For 11 crystals that contain palladium, the density and volume per atom were computed at the r2SCAN+rVV10 level with VASP. The values are given in the table. The mean atomic mass in the table was obtained directly from the formula and not from the calculations.

```
crystal    structure  density (g/cm³)  volume per atom (Å³)  mean atomic mass (u)
PdH12N6O4       C2/m            2.247                   8.6                    12
PdS2            Pbca            4.952                  19.1                    57
PdS2            Pa-3            5.515                  17.1                    57
PdS         P4_2/mmc            6.177                  18.6                    69
PdBrCl           R3m            5.572                  22.0                    74
YAlPd          P-62m            6.232                  19.7                    74
PdSe2           Pa-3            7.327                  20.0                    88
PdTe2           Pa-3            8.209                  24.4                   121
PdTe2      CdI2 type            8.144                  24.6                   121
CuPdSnBi        P3m1           10.089                  20.5                   124
Lu2Pd2Sn      P4/mbm           10.985                  20.6                   136
```

The volume per atom ranged from 8.6 Å³ for PdH12N6O4 to 24.6 Å³ for PdTe2 (CdI2 type). Crystals with a higher mean atomic mass mostly showed a larger volume per atom as well. The tendency did not hold for Lu2Pd2Sn compared with PdTe2 (CdI2 type): with a higher mean atomic mass (136 u against 121 u), Lu2Pd2Sn had a smaller volume per atom, 20.6 Å³ against 24.6 Å³.